## Films with (11-20) faces that contain carbon, calculated surface energy and mean nearest-neighbour distance

The table below lists surface energy and mean nearest-neighbour distance for 8 films with (11-20) faces that contain carbon, calculated with PBEsol in GPAW 26.7.0.

```
crystal	crystal structure	film	surface energy (J/m²)	mean nearest-neighbour distance (Å)
Ge7C(11-20)	P3m1	5.7 Å	0.566	2.2699
In2CS(11-20)	P3m1	7.6 Å	0.836	2.2324
Ge3C(11-20)	P-6m2	7.2 Å	0.096	2.0948
Si2Ge5C(11-20)	P3m1	5.7 Å	0.589	2.2378
Ge3Sn2C(11-20)	P3m1	5.9 Å	0.560	2.2686
WMoC(11-20)	P3m1	7.6 Å	3.518	2.0591
VAlC2(11-20)	R3m	4.9 Å	2.253	1.8592
SiC(11-20)	P3m1	6.2 Å	2.686	1.7142
```

Crystals with a higher surface energy mostly have a smaller mean nearest-neighbour distance. Compare Ge7C(11-20) and Ge3C(11-20): Ge7C(11-20) has the higher surface energy (0.566 J/m², 0.096 J/m²), yet its mean nearest-neighbour distance of 2.2699 Å is larger than that of Ge3C(11-20), 2.0948 Å. Mean surface energy is 0.453 J/m² for the 4 crystals that contain germanium and 2.323 J/m² for the rest. Surface energy is highest for WMoC(11-20) (3.518 J/m²) and lowest for Ge3C(11-20) (0.096 J/m²).